# Crystals that contain selenium: mean nearest-neighbour distance and density

This brief covers 9 crystals that contain selenium. Their mean nearest-neighbour distance and density, as listed in the table, were calculated with PBE+D3(BJ) in the unnamed plane-wave code. Unlike the other columns, the mean atomic mass is determined by the formula alone.

| crystal | structure | mean nearest-neighbour distance (Å) | mean atomic mass (u) | density (g/cm³) |
|---|---|---|---|---|
| W3MoSe12 | P4 | 2.35 | 99.70 | 6.0 |
| AlGaIn2Se3S | P3m1 | 2.53 | 74.41 | 4.8 |
| ZrHfSnSe6 | P312 | 2.69 | 95.81 | 6.4 |
| WMoTeSe3 | P3m1 | 2.56 | 107.38 | 8.6 |
| HfTeSe | P2_1/m | 2.73 | 128.35 | 7.9 |
| Bi2SeO5 | Aem2 | 1.95 | 72.12 | 7.4 |
| PtMoSe4 | P-6m2 | 2.54 | 101.15 | 8.4 |
| Hf2V2SeS7 | P3m1 | 2.46 | 63.52 | 5.5 |
| Al6Ga2Te2Se3S3 | P3m1 | 2.45 | 55.60 | 3.7 |

In general, the mean atomic mass is higher where the mean nearest-neighbour distance is larger, although the trend is not strict. AlGaIn2Se3S and W3MoSe12 run against this tendency. The mean nearest-neighbour distance of AlGaIn2Se3S is larger (2.53 Å against 2.35 Å), yet its mean atomic mass is lower (74.41 u against 99.70 u). AlGaIn2Se3S (mean nearest-neighbour distance 2.53 Å, mean atomic mass 74.41 u) and WMoTeSe3 (mean nearest-neighbour distance 2.56 Å, mean atomic mass 107.38 u) are nearly matched in the first property and distinct in the second.